The mean nearest-neighbour distance and work function of films that contain iridium

This table covers 11 films that contain iridium. The mean nearest-neighbour distance and work function shown for each were computed with PBE, and the runs were done in VASP 6.6.1.

```json
[
  {"crystal": "Nb2Ni3Ir3(111)", "crystal structure": "–", "film": "9 Å, Ni at the surface", "mean nearest-neighbour distance (Å)": 2.541, "work function (eV)": 4.638},
  {"crystal": "HfIrSi2(100)", "crystal structure": "Pmn2_1", "film": "4.0 Å", "mean nearest-neighbour distance (Å)": 2.485, "work function (eV)": 4.485},
  {"crystal": "TaIrSi2(100)", "crystal structure": "Pmn2_1", "film": "10.3 Å", "mean nearest-neighbour distance (Å)": 2.479, "work function (eV)": 4.482},
  {"crystal": "TiIrSi2(010)", "crystal structure": "Pmc2_1", "film": "4.7 Å", "mean nearest-neighbour distance (Å)": 2.442, "work function (eV)": 4.785},
  {"crystal": "CoIrSi2(001)", "crystal structure": "–", "film": "9 Å, Ir at the surface", "mean nearest-neighbour distance (Å)": 2.358, "work function (eV)": 4.686},
  {"crystal": "NiIrSiGe(100)", "crystal structure": "Pmn2_1", "film": "5.3 Å", "mean nearest-neighbour distance (Å)": 2.341, "work function (eV)": 4.706},
  {"crystal": "CoIrSi4(101)", "crystal structure": "P4/mmm", "film": "12.8 Å", "mean nearest-neighbour distance (Å)": 2.307, "work function (eV)": 4.985},
  {"crystal": "IrO2(100)", "crystal structure": "rutile", "film": "6.8 Å", "mean nearest-neighbour distance (Å)": 1.970, "work function (eV)": 6.306},
  {"crystal": "RhIrO4(100)", "crystal structure": "Cmmm", "film": "9.6 Å", "mean nearest-neighbour distance (Å)": 1.964, "work function (eV)": 6.306},
  {"crystal": "IrWO4(100)", "crystal structure": "Cmmm", "film": "13.2 Å", "mean nearest-neighbour distance (Å)": 1.957, "work function (eV)": 5.653},
  {"crystal": "TiIrO4(100)", "crystal structure": "I-4m2", "film": "5.8 Å", "mean nearest-neighbour distance (Å)": 1.913, "work function (eV)": 5.668}
]
```

Taking only the 4 crystals that contain oxygen, the mean work function is 5.983 eV. The remaining crystals average 4.681 eV. Crystals with a larger mean nearest-neighbour distance mostly have a smaller work function, though the trend is not strict. The trend does not hold for Nb2Ni3Ir3(111) and TaIrSi2(100). With 2.541 Å against 2.479 Å, Nb2Ni3Ir3(111) has the larger mean nearest-neighbour distance, and still its work function, at 4.638 eV, is larger than that of TaIrSi2(100), at 4.482 eV.